**Volume per atom and density of crystals of space group R3m from calculation**

Calculations with CHGNet 0.3.0 in the chgnet package supplied the volume per atom and density shown here for 8 crystals of space group R3m. Unlike the other columns, the mean atomic mass comes directly from the formula, not from calculation.

\begin{tabular}{lrrr}
\hline
crystal & mean atomic mass (u) & volume per atom (Å³) & density (g/cm³) \\
\hline
Hf3N2 & 113 & 14.1 & 13.30 \\
Co3Ni4Pd8Pt & 91 & 13.7 & 11.08 \\
NiBiO3 & 63 & 12.3 & 8.55 \\
ZnHg4Se5 & 126 & 29.3 & 7.16 \\
Zr3TiZn8 & 70 & 16.5 & 7.07 \\
In4AsP3 & 78 & 27.2 & 4.79 \\
LiMnO2 & 23 & 9.9 & 3.94 \\
Al3InP4 & 40 & 22.0 & 3.02 \\
\hline
\end{tabular}

Among all entries, Hf3N2 shows the highest density (13.30 g/cm³) and Al3InP4 the lowest (3.02 g/cm³). In general, a higher density goes with a higher mean atomic mass in this table.

For Co3Ni4Pd8Pt (density 11.08 g/cm³, mean atomic mass 91 u) and ZnHg4Se5 (density 7.16 g/cm³, mean atomic mass 126 u), the tendency fails: the higher density belongs to Co3Ni4Pd8Pt, yet its mean atomic mass is lower. For ZnHg4Se5, the heavier atoms do not make it the denser crystal. Each atom occupies 29.3 Å³, compared with 13.7 Å³ for Co3Ni4Pd8Pt, and density is mean atomic mass divided by volume per atom. That settles which of the two is less dense. NiBiO3 is another exception: its density is higher than that of In4AsP3 (8.55 g/cm³ vs. 4.79 g/cm³), yet its mean atomic mass is lower (63 u vs. 78 u). More room per atom decides the case of In4AsP3 and NiBiO3: 27.2 Å³ against 12.3 Å³. With density equal to mean atomic mass over volume per atom, this makes In4AsP3 the less dense crystal despite its heavier atoms. Close in density, at 7.16 g/cm³ and 7.07 g/cm³, the crystals ZnHg4Se5 and Zr3TiZn8 still differ markedly in mean atomic mass, with 126 u and 70 u.